**Crystals of three elements: calculated Young's modulus, elastic constant C44 and elastic constant C11**

Listed below are 17 crystals of three elements together with their Young's modulus, elastic constant C44 and elastic constant C11, as calculated with MACE-MPA-0 in MACE 0.3.16.

| crystal | Young's modulus (GPa) | C44 (GPa) | C11 (GPa) |
|---|---|---|---|
| MgCdTe2 (I-42d) | 31.8 | 17.3 | 42.1 |
| NaLaBi (I4/mmm) | 32.8 | 11.9 | 42.5 |
| Ir2RuSi6 (P-3m1) | 39.6 | 8.7 | 221.7 |
| Ba3GeS4 (Pm-3m) | 63.5 | 17.4 | 102.1 |
| LiInSi (half-Heusler) | 69.3 | 29.1 | 84.3 |
| AlGa2P3 (I-4m2) | 109.1 | 54.9 | 150.5 |
| TaNb3N4 (P3m1) | 118.2 | 40.5 | 272.3 |
| ZrPb2O6 (P-3m1) | 118.9 | 84.5 | 184.7 |
| FeNiSn2 (P6/mmm) | 134.7 | 48.5 | 181.4 |
| CoCu6Pt (P-6m2) | 137.9 | 44.0 | 223.6 |
| SrEu3O4 (Pm-3m) | 146.0 | 58.4 | 170.2 |
| Nb6CoCu (Pm-3) | 180.3 | 49.1 | 320.2 |
| ZnNi3C (Pm-3m) | 184.8 | 51.5 | 324.8 |
| InNi6Sn (P4/mmm) | 195.0 | 98.3 | 228.0 |
| Al2CuRu (P4mm) | 211.7 | 86.4 | 267.2 |
| NiCuIr (P3m1) | 252.3 | 78.0 | 399.8 |
| ZrSiO4 (P-42_1m) | 304.3 | 116.8 | 279.9 |

On the whole, the elastic constant C44 is higher in crystals whose Young's modulus is higher, although not in every case. One exception is CoCu6Pt: its Young's modulus of 137.9 GPa is higher than that of AlGa2P3 (109.1 GPa), but its elastic constant C44, 44.0 GPa, is lower than the 54.9 GPa of AlGa2P3. Averaged over the 4 crystals that contain copper, the Young's modulus is 195.6 GPa, compared with 119.1 GPa for the remaining ones.